## Calculated formation energy, lattice parameter a and lattice parameter b of crystals of space group Pmmn that contain nitrogen

Below are formation energy, lattice parameter a and lattice parameter b of 11 crystals of space group Pmmn that contain nitrogen, all computed with MACE-MPA-0 in MACE.

| crystal | formation energy (eV/atom) | a (Å) | b (Å) |
|---|---|---|---|
| Al2RuN3 | -0.555 | 2.876 | 4.127 |
| GaAlN2 | -0.624 | 2.952 | 4.149 |
| Nb3CN2 | -0.814 | 3.214 | 4.452 |
| Al2GaN3 | -0.843 | 2.917 | 4.116 |
| CrAl2N3 | -0.920 | 2.876 | 4.032 |
| HfMoN2 | -0.926 | 3.067 | 5.424 |
| ScGaN2 | -0.991 | 3.103 | 4.516 |
| YAlN2 | -1.271 | 3.135 | 4.784 |
| HfNbN2 | -1.464 | 3.087 | 5.399 |
| ScAlN2 | -1.522 | 3.034 | 4.401 |
| ZrTiN2 | -1.707 | 3.143 | 4.469 |

The lattice parameter b is mostly larger where the lattice parameter a is larger. Against this tendency, the lattice parameter a of Nb3CN2 exceeds that of HfMoN2 (3.214 Å against 3.067 Å), while its lattice parameter b is smaller: 4.452 Å against 5.424 Å. The tendency also fails for ZrTiN2 and HfNbN2. Although the lattice parameter a of ZrTiN2 is larger (3.143 Å against 3.087 Å), its lattice parameter b is smaller (4.469 Å against 5.399 Å).